Density, mean nearest-neighbour distance and band gap of crystals of 5 elements

The table lists the density, mean nearest-neighbour distance and band gap of 14 crystals of 5 elements, calculated with PBEsol in VASP.

| crystal | density (g/cm³) | mean nearest-neighbour distance (Å) | band gap (eV) |
|---|---|---|---|
| Pt3SnTe2Se3S3 (Pm) | 7.89 | 2.48 | 0.00 |
| Ga2In2BiSbAs2 (Pm) | 6.05 | 2.56 | 0.00 |
| Ti3AlCoNiRh2 (Amm2) | 7.62 | 2.57 | 0.00 |
| AlGaIn2Sb3As (Pmm2) | 5.28 | 2.63 | 0.00 |
| Al2Ga3InSb3As3 (P1) | 5.03 | 2.54 | 0.00 |
| ZrHf2TiWN5 (Imm2) | 11.59 | 2.18 | 0.00 |
| Al5Ga2InAs2N6 (Imm2) | 4.69 | 2.00 | 0.00 |
| AlGa2InSbAs3 (Pm) | 5.12 | 2.49 | 0.21 |
| Y3ZnTlAs2P2 (Cmm2) | 4.59 | 2.64 | 0.82 |
| NaLiLa2Sn4O12 (Pm) | 6.31 | 2.11 | 2.27 |
| SrHfTiPbO6 (I-4) | 8.05 | 2.10 | 2.52 |
| Na2InH4IO4 (P4/nmm) | 3.44 | 1.45 | 3.12 |
| Sr4ZrHf2SnO12 (P2/m) | 6.83 | 2.15 | 4.11 |
| SrCaTaGaO6 (I-4) | 6.64 | 2.08 | 4.24 |

Among these crystals, the density is highest for ZrHf2TiWN5 (11.59 g/cm³) and lowest for Na2InH4IO4 (3.44 g/cm³). The band gap and the density appear unrelated across these crystals. Crystals that contain titanium, 3 in number, have a mean density of 9.09 g/cm³, while the rest average 5.62 g/cm³.